The table holds 7 crystals of three elements. It lists their Poisson's ratio, Debye temperature, longitudinal speed of sound and shear modulus. The unnamed code was used to compute these with PBEsol.

| crystal | structure | Poisson's ratio | elastic Debye temperature (K) | longitudinal speed of sound (km/s) | shear modulus (GPa) |
|---|---|---|---|---|---|
| SnSiO4 | Pnc2 | 0.3220 | 595 | 7.4 | 86.8 |
| Sc3AlN4 | P-43m | 0.3588 | 538 | 8.1 | 49.3 |
| Ta2Al3Ni | R-3m | 0.2152 | 492 | 6.0 | 127.1 |
| CoNiCu | P3m1 | 0.3062 | 475 | 6.0 | 92.9 |
| TaAlN2 | P3m1 | 0.3462 | 437 | 6.1 | 73.5 |
| ZrZnO3 | R-3 | 0.3913 | 383 | 6.1 | 38.8 |
| Cd8Cu3Pt | Pm-3m | 0.4421 | 127 | 3.2 | 9.3 |

Rank the crystals by shear modulus. Ranked by Poisson's ratio, they appear in exactly the opposite order. Cd8Cu3Pt has the highest Poisson's ratio in the table, at 0.4421. Ta2Al3Ni has the lowest, at 0.2152.